Entries: 10 crystals that contain phosphorus. Columns: elastic constant C44, shear modulus and Debye temperature, as calculated with MACE-MPA-0 in MACE.

| crystal | C44 (GPa) | shear modulus (GPa) | elastic Debye temperature (K) |
|---|---|---|---|
| ZrTaPC (P4/mmm) | 67 | 97 | 446.23 |
| Al3BP2N2 (P-4m2) | 95 | 70 | 693.40 |
| Al5GaP3N3 (P3m1) | 55 | 52 | 551.23 |
| BaNaCePO6 (F-43m) | 30 | 45 | 406.41 |
| Al7As3P4 (R3m) | 35 | 40 | 439.98 |
| YPbPO (P4/mmm) | 24 | 39 | 286.97 |
| Si3P4 (P-43m) | 46 | 37 | 468.81 |
| Ga3SbP2 (P3m1) | 31 | 32 | 305.94 |
| AlIn2As2P (P3m1) | 22 | 26 | 265.43 |
| Sc2AlGaP4 (P3m1) | 14 | 21 | 323.54 |

Where the elastic constant C44 is higher, the shear modulus is higher in most cases. The comparison between Si3P4 and BaNaCePO6 breaks the pattern. The elastic constant C44 is 46 GPa for Si3P4 and 30 GPa for BaNaCePO6, but the shear modulus of Si3P4, 37 GPa, is lower than the 45 GPa found for BaNaCePO6.